Listed below are 19 crystals of two elements with their minimum optical phonon frequency, elastic constant C44, elastic constant C13 and elastic constant C12, as computed with SevenNet-0 in SevenNet 0.13.0.

| crystal | min. optical phonon at Γ (cm⁻¹) | C44 (GPa) | C13 (GPa) | C12 (GPa) |
|---|---|---|---|---|
| TiAl (P4/mmm) | 210.7 | 41 | 102 | 93.6 |
| Al2Co (CdI2 type) | 186.8 | 30 | 143 | 151.9 |
| Al2Mo (I4/mmm) | 170.3 | 29 | 113 | 92.3 |
| NbN (I4_1md) | 152.1 | 129 | 195 | 214.7 |
| Ni2O3 (R-3c) | 125.1 | 23 | 103 | 114.6 |
| NbMo2 (CdI2 type) | 117.6 | 39 | 195 | 215.2 |
| Si3Ge (R3m) | 117.4 | 37 | 52 | 57.3 |
| V2Co (I4/mcm) | 116.1 | 57 | 176 | 187.8 |
| NbNi (WC type) | 114.8 | 47 | 121 | 187.0 |
| ZrO2 (P4_2/mnm) | 99.9 | 74 | 136 | 152.1 |
| CaLi5 (P6/mmm) | 90.2 | 10 | 14 | 12.4 |
| Co2Rh (CdI2 type) | 87.4 | 53 | 142 | 162.7 |
| PdPt (P4/mmm) | 77.6 | 70 | 163 | 105.6 |
| SiGe (P3m1) | 76.9 | 29 | 46 | 49.5 |
| Tl2O3 (R-3c) | 66.5 | 26 | 77 | 109.8 |
| Co2Rh (P-3m1) | 55.6 | 58 | 164 | 258.2 |
| Al2Ru5 (R-3m) | 51.3 | 18 | 154 | 272.5 |
| Mg2Au3 (P-3m1) | 43.6 | 14 | 51 | 91.7 |
| Cu7Ag (P-6m2) | -76.2 | 6 | 59 | 112.5 |

A higher elastic constant C44 tends to accompany a higher elastic constant C13, though not in every case. Contrary to this tendency, the elastic constant C13 of TiAl (102 GPa) is lower than that of Al2Ru5 (154 GPa), even though the elastic constant C44 of TiAl (41 GPa) is higher than that of Al2Ru5 (18 GPa). By convention, the table reports imaginary phonon frequencies with a negative sign. Any such frequency means that the structure is unstable in the form considered.